## Computed band gap and ionisation energy for a set of sheets that contain selenium

For 7 sheets that contain selenium, the band gap and ionisation energy were calculated with MS2 using GPAW, and the results are collected in the table below. All structures were first relaxed with rev-vdW-DF2 and then used unchanged in the calculations.

| crystal | form | band gap (eV) | ionisation energy (eV) |
|---|---|---|---|
| WSe2 | single layer | 1.656 | 5.222 |
| MoSe2 | single layer | 1.500 | 5.464 |
| Ge2SeS | 3 layers | 1.226 | 4.823 |
| Pb2TeSe | single layer | 0.919 | 4.424 |
| SnSe | 3 layers | 0.813 | 4.465 |
| Ge2TeSe | single layer | 0.620 | 4.345 |
| Sn2TeSe | single layer | 0.379 | 4.051 |

WSe2 tops the table for band gap with 1.656 eV, while Sn2TeSe comes last with 0.379 eV. Crystals with a larger band gap generally have a higher ionisation energy as well, although the trend is not without exceptions.

For WSe2 and MoSe2 the pattern is reversed: WSe2 has the larger band gap (1.656 eV vs 1.500 eV) but the lower ionisation energy (5.222 eV vs 5.464 eV). The mean band gap is 0.639 eV among the 3 crystals that contain tellurium and 1.299 eV among the rest.